The table below lists surface energy, density of states near the Fermi level, work function and mean nearest-neighbour distance for 9 films with (100) faces, all calculated with PBEsol in VASP 6.6.1.

| crystal | crystal structure | film | surface energy (J/m²) | DOS within 0.2 eV of the Fermi level (states/eV per atom) | work function (eV) | mean nearest-neighbour distance (Å) |
|---|---|---|---|---|---|---|
| PtBi2(100) | I4/mmm | 5.1 Å | 0.797 | 0.5 | 4.08 | 2.8544 |
| Ni2SiGe(100) | Pmn2_1 | 10.1 Å | 1.899 | 0.4 | 4.79 | 2.2780 |
| NbAl2Ru(100) | I-4m2 | 5.9 Å | 2.128 | 0.6 | 4.50 | 2.6329 |
| NiSi(100) | Pnma | 10.3 Å | 2.434 | 0.4 | 4.91 | 2.2625 |
| CoNiCu(100) | Imm2 | 6.1 Å | 2.472 | 1.3 | 4.56 | 2.3681 |
| NiRuMo(100) | C2/m | 9.3 Å | 2.716 | 1.0 | 4.53 | 2.4879 |
| AlWMo(100) | I4mm | 6.5 Å | 3.102 | 0.8 | 4.10 | 2.5412 |
| TiMo5(100) | P2/m | 10.9 Å | 3.484 | 0.9 | 3.92 | 2.5919 |
| TaW(100) | Cmmm | 11.2 Å | 3.788 | 1.1 | 4.12 | 2.6962 |

The surface energy and the density of states near the Fermi level move in the same direction for most of these crystals, with a higher surface energy generally meaning a higher density of states near the Fermi level. Look at TiMo5(100) and CoNiCu(100) to see that the rule is not strict: TiMo5(100) has a higher surface energy (3.484 J/m² against 2.472 J/m²), but a lower density of states near the Fermi level (0.9 states/eV per atom against 1.3 states/eV per atom).

Averaged over the 3 crystals that contain molybdenum, the surface energy is 3.101 J/m², compared with 2.253 J/m² for the rest. The surface energy hardly separates NiSi(100) (2.434 J/m²) from CoNiCu(100) (2.472 J/m²), while the density of states near the Fermi level does: 0.4 states/eV per atom for NiSi(100), 1.3 states/eV per atom for CoNiCu(100).